Crystals that contain palladium: mean nearest-neighbour distance, density and formation energy

I ran 20 crystals that contain palladium through VASP at the PBEsol level. The table gives their mean nearest-neighbour distance, density and formation energy. The mean atomic mass only depends on the formula. It isn't one of the calculated values.

```
crystal        structure  mean nearest-neighbour distance (Å)  density (g/cm³)  mean atomic mass (u)  formation energy (eV/atom)
Lu2Pd2Sn          P4/mbm                               2.8022            11.13                   136                      -0.918
Cd2Pd             I4/mcm                               2.7591             9.54                   110                      -0.255
Au3Pd5Sn8             Pm                               2.7291            10.43                   130                      -0.424
MgTiPd2           P4/mmm                               2.6992             7.54                    71                      -0.618
MnFePd2             Pmmm                               2.6461             9.96                    81                      -0.092
Ag2AuPd2            Aea2                               2.6424            11.84                   125                       0.127
Zn3AlPd2Pt2         Fmm2                               2.6355            12.32                   103                      -0.680
BaPd2AsP            P4mm                               2.6230             7.29                    91                      -0.799
CoPdSn2             Pnnm                               2.6076             9.21                   101                      -0.282
PdPtTe2Se2            P2                               2.5765             9.00                   119                      -0.365
Pd2TeSe3            P2_1                               2.5660             7.83                    96                      -0.301
Pd8SiGe3           P-6m2                               2.5439            10.51                    91                      -0.472
EuAl9NiPd          P-6m2                               2.5337             4.36                    47                      -0.380
Ti2TaNiPd2Ge3       Amm2                               2.4807             9.58                    85                      -0.637
Pd3Pt3SiGe2          P-6                               2.4752            13.42                   120                      -0.594
Pd2Pt6Si7Ge           Pm                               2.4286            11.46                   103                      -0.693
NiPdSi2             P2_1                               2.4016             7.28                    55                      -0.436
NiPdGe            P4/nmm                               2.3857             9.90                    79                      -0.506
Cs2AgPdF6          Fm-3m                               2.2995             5.87                    59                      -1.916
Pd4SeS7               R3                               2.2093             5.91                    61                      -0.293
```

The formation energy ranges from -1.916 eV/atom for Cs2AgPdF6 to 0.127 eV/atom for Ag2AuPd2. I see no clear link between formation energy and mean nearest-neighbour distance in this table.